Below you will find formation energy and mean nearest-neighbour distance of 9 crystals of space group P3m1 that contain copper. The numbers come from LDA calculations run in SIESTA 5.4.2.

| crystal | formation energy (eV/atom) | mean nearest-neighbour distance (Å) |
|---|---|---|
| Cu5AuCl6 | −0.4323 | 2.246 |
| Cu2SeS | −0.1330 | 2.253 |
| Al2CuGeS5 | −0.8958 | 2.394 |
| Al2Co5Cu | −0.0796 | 2.405 |
| AlNiCu | −0.1502 | 2.429 |
| AlCoCuIr | −0.0903 | 2.462 |
| Cu5AuI6 | −0.2660 | 2.572 |
| CuAgRu | 0.3597 | 2.596 |
| Al5Cu2Ag5 | −0.0229 | 2.688 |

The highest formation energy in the table belongs to CuAgRu, at 0.3597 eV/atom, and the lowest to Al2CuGeS5, at −0.8958 eV/atom. In most cases a larger mean nearest-neighbour distance goes along with a higher formation energy.

Compare Cu5AuI6 with Al2Co5Cu: Cu5AuI6 has the larger mean nearest-neighbour distance, 2.572 Å against 2.405 Å, and still its formation energy is lower, −0.2660 eV/atom against −0.0796 eV/atom. Look at Al2CuGeS5 and Al2Co5Cu: with mean nearest-neighbour distance at 2.394 Å and 2.405 Å they are close, yet the formation energy is −0.8958 eV/atom for one and −0.0796 eV/atom for the other.